The following table holds calculated values. It gives the maximum atomic spin moments for 18 crystals of space group P-3m1. The calculations used r2SCAN in VASP 6.6.1. The structures used here were not relaxed with the same method. Their relaxation had been done with PBE+U. Unlike the other columns, the mean atomic mass does not come from the calculations. It is read off the formula.

| crystal | mean atomic mass (u) | max. spin moment of an atom (μB) |
|---|---|---|
| Li6TiCr2F18 | 20 | 1.98 |
| K3V3O8 | 28 | 1.76 |
| K3V2NiO8 | 29 | 1.90 |
| BaNi2Si2O8 | 34 | 2.02 |
| KFeMo2O8 | 35 | 4.18 |
| VFe2Cu3O6 | 37 | 4.12 |
| K2Fe2Sb2O7 | 42 | 3.95 |
| Cs2LiFeF6 | 44 | 4.25 |
| Ba3Sr2Mn5O14 | 45 | 3.37 |
| Ba5V4O15 | 47 | 0.00 |
| Nb6MnTl2O18 | 48 | 2.79 |
| Rb2Fe2Sb2O7 | 49 | 3.95 |
| Cs2Fe2Sb2O7 | 56 | 3.94 |
| CsVRe2O8 | 57 | 2.30 |
| CsNiW2O8 | 57 | 1.99 |
| Ba3Ta2VO9 | 65 | 2.46 |
| Cs2Mn2Pb2O7 | 69 | 2.86 |
| Cs2Ni2Bi2O7 | 70 | 1.85 |

No crystal in the table has a maximum atomic spin moment above that of Cs2LiFeF6, which is 4.25 μB. None has a maximum atomic spin moment below that of Ba5V4O15, which is 0.00 μB. Knowing the maximum atomic spin moment of a crystal here says little about its mean atomic mass. 6 crystals in the table contain iron. Their mean maximum atomic spin moment is 4.07 μB. The mean for the other crystals is 2.11 μB.